The table below covers 15 films that contain silicon and gives the mean nearest-neighbour distance, density of states near the Fermi level, surface energy and work function of each. PBEsol calculations in VASP 6.6.1 supply every value.

```
crystal	crystal structure	film	mean nearest-neighbour distance (Å)	DOS within 0.2 eV of the Fermi level (states/eV per atom)	surface energy (J/m²)	work function (eV)
ScHfSi(10-10)	P6_3/mmc	12.1 Å	2.749	1.02	1.8	3.4
CaSi(001)	Cmcm	5.8 Å	2.723	1.09	1.0	3.5
LaNi2Si(11-20)	R-3m	8.0 Å	2.447	0.81	1.6	3.8
TiCoSi(10-10)	P-62m	20.6 Å	2.386	0.85	3.1	4.0
ThPd2Si2(100)	I4/mmm	6.3 Å	2.539	0.62	1.9	4.2
PdSi(001)	Pmmn	15.0 Å	2.440	0.18	1.2	4.2
NbWSi4(100)	C2/m	4.0 Å	2.512	0.86	2.4	4.4
ZrCoNiSi2(100)	I-4m2	7.4 Å	2.309	0.83	2.6	4.4
CoRuSi2(001)	P2_1	9.1 Å	2.325	0.47	2.1	4.6
WSiC2(11-20)	R3m	4.6 Å	1.868	0.46	2.2	4.7
NiPdSi(10-10)	P-62m	5.3 Å	2.312	0.42	2.1	4.8
IrSi(001)	Pnma	9.4 Å	2.385	0.53	2.5	4.8
PdPtSi2(010)	P2_1/m	7.1 Å	2.379	0.37	1.7	4.9
NiPdSi2(010)	Pmmn	8.2 Å	2.347	0.29	1.6	4.9
CoNiIrSi6(100)	I4mm	5.7 Å	2.295	0.39	1.7	4.9
```

The table's largest mean nearest-neighbour distance belongs to ScHfSi(10-10) (2.749 Å), its smallest to WSiC2(11-20) (1.868 Å). The data show a tendency for the mean nearest-neighbour distance to fall as the work function rises, so crystals with a larger work function mostly show a smaller mean nearest-neighbour distance. The tendency does not hold for IrSi(001) and ZrCoNiSi2(100). Although IrSi(001) has a larger work function (4.8 eV, against 4.4 eV for ZrCoNiSi2(100)), its mean nearest-neighbour distance of 2.385 Å is larger than the 2.309 Å of ZrCoNiSi2(100).